Crystals of space group R-3m that contain carbon: density and mean nearest-neighbour distance

Quantum ESPRESSO was used with PBEsol to calculate density and mean nearest-neighbour distance. The calculations cover 8 crystals of space group R-3m that contain carbon. The table below gives the results. Mean atomic masses are taken from the chemical formulas. They are not outputs of the calculations.

```
crystal    density (g/cm³)  mean atomic mass (u)  mean nearest-neighbour distance (Å)
TiWC2                 10.6                 63.93                                2.151
V2CO                   6.0                 32.47                                2.031
La2CF                  6.8                 77.21                                2.634
Ti2CO                  5.3                 30.94                                2.110
Hf5Al2C3              10.5                 98.24                                2.392
Zr2Hf2WC5             10.9                 78.33                                2.269
Hf2CO                 13.4                 96.25                                2.257
Zr2CO                  7.1                 52.61                                2.284
```

As a rule, the density is higher in crystals whose mean atomic mass is higher. The tendency does not hold for every pair. For Hf5Al2C3, the mean atomic mass is higher than for Zr2Hf2WC5 (98.24 u and 78.33 u), but the density is lower (10.5 g/cm³ and 10.9 g/cm³). More room per atom explains why Hf5Al2C3 is less dense than Zr2Hf2WC5. The volume per atom is 15.52 Å³ for Hf5Al2C3 and 11.95 Å³ for Zr2Hf2WC5. This outweighs the heavier atoms of Hf5Al2C3. The highest density in the table is that of Hf2CO, 13.4 g/cm³. The lowest is that of Ti2CO, 5.3 g/cm³.